# Crystals that contain arsenic, computed formation energy, density and mean nearest-neighbour distance

Below are 10 crystals that contain arsenic. For each, formation energy, density and mean nearest-neighbour distance were calculated with PET-OMat-S, using UPET.

```
crystal             formation energy (eV/atom)  density (g/cm³)  mean nearest-neighbour distance (Å)
PdAs (Cmc2_1)                            −0.31            8.495                                2.534
ZnGa2As2 (Cmmm)                           0.11            5.956                                2.683
MgCd2AsP (P3m1)                          −0.20            5.381                                2.726
Zn3Sn3As4 (P-42m)                         0.11            5.361                                2.699
AlGa2In3As6 (P3m1)                       −0.28            4.986                                2.550
Al6Sb3As2P (Cm)                          −0.29            3.728                                2.500
MgAs2P2 (P2_1/c)                         −0.24            3.562                                2.380
Cs7K5In2As6 (Pm)                         −0.39            3.554                                3.169
Al5AsP3N (Cm)                            −0.62            2.800                                2.210
K2NaAlAsP (Ima2)                         −0.57            2.403                                2.832
```

The mean nearest-neighbour distance is largest for Cs7K5In2As6 (3.169 Å) and smallest for Al5AsP3N (2.210 Å). The mean nearest-neighbour distance varies without clear relation to the formation energy.